### Calculated distance to the site's neighbours and maximum atomic spin moment of point defects in crystals that contain antimony

The table lists the distance to the site's neighbours and maximum atomic spin moment of 9 point defects in crystals that contain antimony, calculated with PBE in the unnamed plane-wave code.

\begin{tabular}{lrrrr}
\hline
crystal & crystal structure & defect & mean distance to neighbours (Å) & max. spin moment of an atom (μB) \\
\hline
Bi2Sb2Te2SeS3 & – & 25\% Si, sheet & 2.20 & 0.145 \\
LaFe4Sb12 & Im-3 & 8.33\% Si & 2.34 & 0.675 \\
Sb2Se3 & – & 4.17\% Ge, sheet & 2.75 & 0.154 \\
K2Al2Sb2O7 & P-3m1 & Si-doped, cell of 26 atoms & 1.67 & 0.087 \\
FeSb3 & Im-3 & Bi-doped, cell of 32 atoms & 2.62 & 1.008 \\
InFe2Co4Sb & R-3m & Sn-doped, cell of 32 atoms & 2.76 & 2.946 \\
KSbO3 & R-3 & Ge-doped, cell of 40 atoms & 1.94 & 0.137 \\
Ba2LaSbO6 & R-3 & P-doped, cell of 40 atoms & 2.38 & 0.337 \\
GdYSb2 & R-3m & Zr-doped, cell of 28 atoms & 3.00 & 6.948 \\
\hline
\end{tabular}

Where the maximum atomic spin moment is larger, the distance to the site's neighbours is usually larger too. LaFe4Sb12 with 8.33% Si runs against this: its maximum atomic spin moment is larger than that of Sb2Se3 with 4.17% Ge (0.675 μB against 0.154 μB), yet its distance to the site's neighbours is smaller (2.34 Å against 2.75 Å). The mean distance to the site's neighbours is 2.00 Å among the 3 crystals that contain oxygen and 2.61 Å among the others.